## Crystals of four elements: band gap and volume per atom

The table below collects the band gap and volume per atom of 9 crystals of four elements, all of them calculated with PBE in Quantum ESPRESSO 7.5.

\begin{tabular}{lrrr}
\hline
crystal & structure & band gap (eV) & volume per atom (Å³) \\
\hline
Rb4CuSbBr3 & P-6m2 & 0.000 & 47.51 \\
Ca2TaTlO6 & P4/mmm & 0.000 & 14.42 \\
MnFeCoPt & P4mm & 0.000 & 13.29 \\
Mn2InBiO6 & R3 & 0.000 & 12.03 \\
Ir2RuWO8 & Pmmm & 0.000 & 10.98 \\
NaLaTi2Se6 & Amm2 & 0.000 & 25.75 \\
SiGeSn2O8 & I-4 & 1.326 & 10.43 \\
Sr2ZrSi2O8 & P4bm & 3.957 & 14.85 \\
Cs3RbBr2Cl2 & I4/mmm & 4.429 & 45.71 \\
\hline
\end{tabular}

Of the crystals listed, Rb4CuSbBr3 has the largest volume per atom, 47.51 Å³, and SiGeSn2O8 the smallest, at 10.43 Å³. No clear connection between the band gap and the volume per atom can be made out in this table. Grouping the crystals shows a mean volume per atom of 12.54 Å³ for the 5 that contain oxygen, set against 33.06 Å³ for all the others. As is usual for PBE, the volumes here are likely to be slightly larger than measured, and the densities correspondingly slightly too low.